For this part of the work we calculated the density of states near the Fermi level and work function of 17 films with (010) faces that contain carbon, using PBE as implemented in SIESTA, and the results are collected in the table below. Structural relaxation had already been carried out with PBEsol before these values were calculated.

\begin{tabular}{lrrrr}
\hline
crystal & crystal structure & film & DOS within 0.2 eV of the Fermi level (states/eV per atom) & work function (eV) \\
\hline
Si2GeC(010) & Cm & 5.2 Å & 0.2 & 4.5 \\
Si4C(010) & C2/m & 3.5 Å & 0.2 & 4.4 \\
Ta3CN2(010) & Amm2 & 13.7 Å & 0.4 & 4.1 \\
Co3B2C(010) & – & 11 Å, C at the surface & 0.6 & 4.1 \\
Mo2C(010) & Pbcn & 12.0 Å & 0.6 & 3.7 \\
TiMo3CN(010) & Imm2 & 4.2 Å & 0.7 & 3.7 \\
Ti5VC6(010) & C2/m & 4.5 Å & 0.5 & 3.5 \\
Hf2TiNbC4(010) & C2/m & 7.9 Å & 0.3 & 3.4 \\
HfTa2V2C5(010) & Immm & 6.6 Å & 0.3 & 3.3 \\
Ti3CN2(010) & C2/c & 13.5 Å & 0.4 & 3.3 \\
Ti2CN(010) & C2/m & 7.5 Å & 0.4 & 3.2 \\
TaNb2CN2(010) & Imm2 & 4.4 Å & 0.4 & 2.9 \\
HfTi2CN2(010) & Imm2 & 8.7 Å & 0.3 & 2.8 \\
ZrHf3CN(010) & Amm2 & 15.1 Å & 0.6 & 2.8 \\
Zr4CN3(010) & C2/m & 4.9 Å & 0.4 & 2.7 \\
Zr3Hf2C2N3(010) & Immm & 6.8 Å & 0.2 & 2.4 \\
Zr6CN5(010) & Cmmm & 13.7 Å & 0.3 & 2.0 \\
\hline
\end{tabular}

Of all the entries, Si2GeC(010) shows the largest work function, namely 4.5 eV, and Zr6CN5(010) the smallest, namely 2.0 eV. As far as this table shows, the density of states near the Fermi level and the work function vary independently of each other.